Computed electron affinity, ionisation energy and mean nearest-neighbour distance for films with (10-11) faces

The table below lists the electron affinity, ionisation energy and mean nearest-neighbour distance of 14 films with (10-11) faces, all calculated with r2SCAN in the unnamed plane-wave code.

| crystal | crystal structure | film | electron affinity (eV) | ionisation energy (eV) | mean nearest-neighbour distance (Å) |
|---|---|---|---|---|---|
| Hf2CN4(10-11) | P-3m1 | 5.7 Å | 2.620 | 5.81 | 1.7047 |
| CoAs2O6(10-11) | P-31m | 6.1 Å | 5.243 | 6.77 | 1.7991 |
| TiNiO3(10-11) | R-3 | 8.4 Å | 4.563 | 6.14 | 1.8558 |
| TiFeO3(10-11) | R-3 | 8.3 Å | 3.862 | 4.06 | 1.8662 |
| TiZnO3(10-11) | R-3 | 12.5 Å | 3.695 | 6.95 | 1.8696 |
| Li2Nb2SO5(10-11) | – | 9 Å, S at the surface | 4.423 | 7.26 | 1.9422 |
| Li2Nb2SeO5(10-11) | – | 9 Å, Se at the surface | 4.498 | 6.95 | 1.9574 |
| Sc6TeO12(10-11) | R-3 | 11.8 Å | 2.931 | 6.44 | 1.9578 |
| SrTa2O6(10-11) | P-31m | 10.4 Å | 2.579 | 7.43 | 1.9677 |
| ScInO3(10-11) | R-3 | 13.2 Å | 3.505 | 6.34 | 2.0402 |
| MgZn2N2(10-11) | P-3m1 | 5.1 Å | 3.257 | 3.76 | 2.0673 |
| KSbO3(10-11) | R-3 | 4.5 Å | 2.748 | 5.93 | 2.0699 |
| Ca2SF2(10-11) | P-3m1 | 9.0 Å | 0.893 | 2.37 | 2.3027 |
| SrMg2As2(10-11) | P-3m1 | 6.8 Å | 1.999 | 4.01 | 2.7235 |

A larger electron affinity tended to go with a smaller mean nearest-neighbour distance in this table. One case ran the other way: Li2Nb2SeO5(10-11), with the larger electron affinity (4.498 eV against 2.620 eV for Hf2CN4(10-11)), had a mean nearest-neighbour distance of 1.9574 Å, larger than the 1.7047 Å of Hf2CN4(10-11). Of the crystals in the table, CoAs2O6(10-11) had the largest electron affinity (5.243 eV) and Ca2SF2(10-11) the smallest electron affinity (0.893 eV).